The table lists 9 arsenic-doped crystals. For each crystal it gives the density of states near the Fermi level, distance to the site's neighbours and change in volume per atom. All values were calculated with HISS in the unnamed plane-wave code.

| crystal | crystal structure | defect | DOS within 0.4 eV of the Fermi level (states/eV per atom) | mean distance to neighbours (Å) | change in volume (%) |
|---|---|---|---|---|---|
| Ti | hcp | As-doped, cell of 36 atoms | 0.6 | 2.8368 | −0.940 |
| Nb5Si3 | P6_3/mcm | As-doped, cell of 32 atoms | 0.4 | 2.8139 | 0.240 |
| Zr5Si3 | P6_3/mcm | As-doped, cell of 32 atoms | 0.4 | 2.9352 | −0.008 |
| YSi2 | I4_1/amd | As-doped, cell of 30 atoms | 0.3 | 2.5279 | 1.304 |
| AlRu | CsCl type | As-doped, cell of 32 atoms | 0.3 | 2.7452 | 0.948 |
| Al5Mo | R-3c | As-doped, cell of 48 atoms | 0.2 | 2.7870 | 0.272 |
| CdO | rock salt | As-doped, cell of 32 atoms | 0.2 | 2.5534 | 4.597 |
| BaMgAgGe2 | I-4m2 | As-doped, cell of 25 atoms | 0.2 | 2.7720 | −0.053 |
| NbAl3 | I4/mmm | As-doped, cell of 36 atoms | 0.2 | 2.8156 | 0.011 |

The distance to the site's neighbours mostly falls as the change in volume per atom grows. A few crystals may break this pattern. As-doped Nb5Si3 and As-doped BaMgAgGe2 go against this tendency. As-doped Nb5Si3 has the larger change in volume per atom, 0.240 % against −0.053 %. Yet its distance to the site's neighbours is larger, 2.8139 Å against 2.7720 Å. As-doped Zr5Si3 has the largest distance to the site's neighbours in the table, at 2.9352 Å. As-doped YSi2 has the smallest, at 2.5279 Å.